For 16 crystals that contain oxygen, the mean nearest-neighbour distance, net spin moment per atom, band gap and density given in the table were obtained from PBEsol calculations performed with the unnamed plane-wave code.

```
crystal	structure	mean nearest-neighbour distance (Å)	net moment per atom (μB)	band gap (eV)	density (g/cm³)
CuSiO3	Cm	1.73	0.141	0.00	4.78
Zn2CuAs2O8	P-1	1.76	0.077	0.64	5.01
V3RuO8	Cmmm	1.90	0.045	0.00	5.45
Mg2ZnCuO4	Pm	1.93	0.119	0.00	4.11
Zn5CuO6	P3m1	1.96	0.034	0.00	5.77
Nb2VWO8	Cmm2	1.96	0.193	0.00	6.87
HfVO4	P2_1	1.97	0.167	0.00	8.01
CrSbO3	P4mm	1.97	0.592	0.00	6.37
FeTeO4	Cmmm	2.00	0.705	0.00	5.98
Ba2VFeO6	Pmm2	2.03	0.370	0.00	6.47
PrVO3	cubic perovskite	2.06	0.515	0.00	7.25
CrAg2O2	P-3m1	2.06	0.541	0.00	7.84
MgFeO2	R-3m	2.09	1.000	0.00	4.95
Sr3ZrRuO7	I4mm	2.13	0.162	0.00	5.68
Ba2ScRuO6	Fm-3m	2.15	0.275	0.00	6.50
MnO	rock salt	2.17	2.261	0.00	5.77
```

Of all entries, MnO shows the largest mean nearest-neighbour distance, 2.17 Å, and CuSiO3 the smallest, 1.73 Å. In general, a larger mean nearest-neighbour distance goes along with a larger net spin moment per atom in this set. Not all pairs follow the trend. For Sr3ZrRuO7, the mean nearest-neighbour distance is larger than for CrSbO3 (2.13 Å against 1.97 Å), while the net spin moment per atom of Sr3ZrRuO7 (0.162 μB) is smaller than that of CrSbO3 (0.592 μB).